## Computed formation energy and net spin moment per atom for a set of crystals that contain manganese

The table lists the formation energy and net spin moment per atom of 10 crystals that contain manganese, calculated with PBE in VASP. No calculation is needed for the mean atomic mass, which is determined by the formula.

```
crystal               mean atomic mass (u)  formation energy (eV/atom)  net moment per atom (μB)
BaMnAs (P2_12_12_1)                     89                       -0.48                       0.0
LuMn6GaGe5 (P6mm)                       72                       -0.28                       0.9
Mn6ZnSi4 (R-3m)                         46                       -0.15                       0.9
YMnNi (Pnma)                            68                       -0.17                       1.2
Ta6Mn4Al5 (P4_2/mnm)                    96                       -0.11                       0.4
MnZn5Te6 (P3m1)                         96                       -0.39                       0.4
MnNi2Pd (I4/mmm)                        70                       -0.06                       1.3
HfMn6Si6 (P6/mmm)                       52                       -0.47                       0.8
Zr2MnSi4 (Cmcm)                         50                       -0.62                       0.3
MnZnSeS (Cm)                            58                       -0.65                       0.0
```

On the whole, the formation energy tends to be higher where the net spin moment per atom is larger. LuMn6GaGe5 and Ta6Mn4Al5 run against this trend. The net spin moment per atom of LuMn6GaGe5 is larger (0.9 μB versus 0.4 μB), while its formation energy is lower (-0.28 eV/atom versus -0.11 eV/atom).